### Table of outward shift of the neighbours and defect formation energy for point defects in crystals that contain scandium

I calculated the outward shift of the neighbours and defect formation energy of 13 point defects in crystals that contain scandium with PBEsol in VASP, and the table below lists the results.

| crystal | crystal structure | defect | mean outward shift of neighbours (Å) | defect formation energy (eV) |
|---|---|---|---|---|
| ScTe | P6_3/mmc | Te vacancy (site 2 of 2), cell of 31 atoms | -0.19 | 3.575 |
| YScAl2N4 | P2/m | Al-on-Y antisite, cell of 32 atoms | -0.15 | 0.752 |
| ScBiSO2 | P-6m2 | Sc-on-Bi antisite, cell of 30 atoms | -0.13 | -5.471 |
| NaMg4Sc | F-43m | Sc-on-Na antisite, cell of 24 atoms | -0.09 | -0.804 |
| Y2Sc2InN5 | R3m | Sc-on-Y antisite (site 1 of 2), cell of 30 atoms | -0.07 | -0.335 |
| ScAl2GaO6 | R3 | Ga-on-Sc antisite, cell of 40 atoms | -0.06 | 4.015 |
| ScIr2 | cubic Laves | Sc vacancy, cell of 23 atoms | -0.04 | 1.993 |
| ScInPt | P-62m | In-on-Sc antisite, cell of 27 atoms | 0.00 | 1.653 |
| Sc2InN3 | P2_1/m | N vacancy (next to 1 In and 5 Sc), cell of 23 atoms | 0.04 | 3.346 |
| LiScO2 | I4_1/amd | Sc vacancy, cell of 31 atoms | 0.11 | 13.566 |
| Sc4AlN5 | C2/m | Sc vacancy (site 1 of 2), cell of 29 atoms | 0.12 | 9.353 |
| ScInCu2O4 | P-3m1 | In vacancy, cell of 31 atoms | 0.18 | 6.040 |
| CuScO2 | R-3m | Sc vacancy, cell of 27 atoms | 0.26 | 10.606 |

The Sc vacancy in LiScO2 has the highest defect formation energy in the table, 13.566 eV, and the Sc-on-Bi antisite in ScBiSO2 the lowest, -5.471 eV. On the whole, the outward shift of the neighbours is larger where the defect formation energy is higher. The Te vacancy in ScTe does not fit this: its defect formation energy is higher than that of the Sc-on-Y antisite in Y2Sc2InN5 (3.575 eV against -0.335 eV), yet its outward shift of the neighbours is smaller (-0.19 Å against -0.07 Å). For the defect energies I assume neutral defects and atoms exchanged with the pure elements.